Here 7 crystals that contain rhodium are listed with Debye temperature and mean nearest-neighbour distance. These values were calculated in the unnamed plane-wave code with LDA.

| crystal | structure | elastic Debye temperature (K) | mean nearest-neighbour distance (Å) |
|---|---|---|---|
| MnAlNiRh | Pmmm | 435.72 | 2.50 |
| MnInNiRh | Pmmm | 376.79 | 2.62 |
| YRh | CsCl type | 265.69 | 2.90 |
| ScRh | CsCl type | 364.07 | 2.73 |
| MnGaNiRh | Pmmm | 419.79 | 2.52 |
| MnCoRhGe | F-43m | 411.42 | 2.51 |
| ThRh3 | Cu3Au type | 339.57 | 2.86 |

The Debye temperature and the mean nearest-neighbour distance tend to move in opposite directions in this table. The tendency fails for MnGaNiRh and MnCoRhGe. The Debye temperature is 419.79 K for MnGaNiRh and 411.42 K for MnCoRhGe. The mean nearest-neighbour distance is 2.52 Å for MnGaNiRh and 2.51 Å for MnCoRhGe, so that of MnGaNiRh is larger. One element moves down its group in MnAlNiRh 435.72 K, MnGaNiRh 419.79 K, MnInNiRh 376.79 K. The Debye temperature declines at every step. The Debye temperature ranges from 265.69 K for YRh to 435.72 K for MnAlNiRh.